This table brings together 7 nickel-doped crystals and reports their maximum atomic spin moment and gap between filled and empty levels, which we compute with PBE in GPAW 26.7.0.

| crystal | crystal structure | defect | max. spin moment of an atom (μB) | gap between filled and empty levels (eV) |
|---|---|---|---|---|
| GaCuSe2 | I-42d | Ni-doped, cell of 32 atoms | 0.705 | 0.00 |
| CuAgO | Cmme | Ni-doped, cell of 24 atoms | 0.732 | 0.08 |
| BaTiAl2O6 | R-3 | Ni-doped, cell of 40 atoms | 0.760 | 0.00 |
| CoCO3 | R-3c | Ni-doped, cell of 40 atoms | 2.527 | 0.48 |
| CaMn2O4 | Fddd | Ni-doped, cell of 28 atoms | 3.453 | 0.25 |
| AlCuS2 | I-42d | Ni-doped, cell of 32 atoms | 0.732 | 0.04 |
| MnCO3 | R-3c | Ni-doped, cell of 40 atoms | 4.393 | 1.00 |

Crystals with a larger maximum atomic spin moment tend to have a larger gap between filled and empty levels as well. Ni-doped BaTiAl2O6 and Ni-doped CuAgO run against this trend: Ni-doped BaTiAl2O6 has the larger maximum atomic spin moment (0.760 μB against 0.732 μB), yet its gap between filled and empty levels is smaller, 0.00 eV against 0.08 eV. A mean gap between filled and empty levels of 0.04 eV characterizes the 3 crystals that contain copper, while the remaining crystals average 0.43 eV.